# Calculated band gaps of crystals of space group I4_1/amd

The table lists the band gaps of 9 crystals of space group I4_1/amd, calculated with r2SCAN in Quantum ESPRESSO. Atomic positions and cell parameters were taken from earlier relaxations with PBEsol. Mean atomic masses were computed from the formula of each crystal and are not results of the calculations.

| crystal | band gap (eV) | mean atomic mass (u) |
|---|---|---|
| TcO2 | 0.0 | 43 |
| MgHfN2 | 0.9 | 58 |
| Si | 0.0 | 28 |
| TiO2 | 2.7 | 27 |
| HfZnN2 | 1.2 | 68 |
| NbMoN2 | 0.0 | 54 |
| HfO2 | 4.6 | 70 |
| CaHfN2 | 0.3 | 62 |
| YPO4 | 6.7 | 31 |

In this set of crystals, the mean atomic mass does not follow the band gap in any clear way. For the 4 crystals that contain oxygen, the mean band gap is 3.5 eV. For the remaining crystals it is 0.5 eV.